The data set covers 13 crystals of space group P2/m. For each crystal it gives Debye temperature and bulk modulus, calculated with PET-OMat-S using UPET.

\begin{tabular}{lrr}
\hline
crystal & elastic Debye temperature (K) & bulk modulus (GPa) \\
\hline
CoNiPt & 366.76 & 197 \\
Hf5TiN6 & 492.79 & 250 \\
Pb4TeSeS2 & 185.74 & 47 \\
CoNiAu2Sn4 & 234.08 & 93 \\
Co3AuSn4 & 252.94 & 104 \\
Hf3NbO8 & 469.64 & 207 \\
TiNb3O8 & 640.22 & 222 \\
Zr6HfRuN8 & 573.23 & 240 \\
TaFeS2O2 & 379.69 & 111 \\
TiPdTe2S2 & 217.10 & 33 \\
CaLuScTe2Se2 & 229.91 & 39 \\
AlCo3Ni4 & 469.91 & 179 \\
ZrHfTi2N4 & 626.89 & 250 \\
\hline
\end{tabular}

The Debye temperatures mostly follow the bulk moduli. A crystal with a higher bulk modulus usually has a higher Debye temperature. Hf5TiN6 and TiNb3O8 run against this tendency. The bulk modulus of Hf5TiN6 is higher, at 250 GPa against 222 GPa. Yet its Debye temperature is lower, at 492.79 K against 640.22 K. The Debye temperature ranges from 185.74 K for Pb4TeSeS2 to 640.22 K for TiNb3O8.